Listed here are 7 crystals of space group Cm that contain germanium together with their maximum zone-centre phonon frequency without LO shift and mean nearest-neighbour distance, which were computed with PET-OMAD-S using UPET.

\begin{tabular}{lrr}
\hline
crystal & max. phonon at Γ, no LO shift (cm⁻¹) & mean nearest-neighbour distance (Å) \\
\hline
Ti3Mo3Ge5 & 332.06 & 2.4543 \\
HfSi2Ge3 & 422.95 & 2.4348 \\
Si5Ge6Sn & 396.05 & 2.4077 \\
Ge7Pb3C2 & 725.57 & 2.2957 \\
Ge11C & 576.64 & 2.2943 \\
ZrSi5Ge5C & 713.08 & 2.2439 \\
HfSiGeN4 & 932.01 & 1.8770 \\
\hline
\end{tabular}

In general, a higher maximum zone-centre phonon frequency without LO shift goes along with a smaller mean nearest-neighbour distance in this set. This is not without exceptions. HfSi2Ge3, whose maximum zone-centre phonon frequency without LO shift of 422.95 cm⁻¹ is higher than that of Si5Ge6Sn (396.05 cm⁻¹), has a mean nearest-neighbour distance of 2.4348 Å, which is larger than the 2.4077 Å of Si5Ge6Sn. Among the entries, Ti3Mo3Ge5 has the largest mean nearest-neighbour distance at 2.4543 Å, while HfSiGeN4 has the smallest, at 1.8770 Å.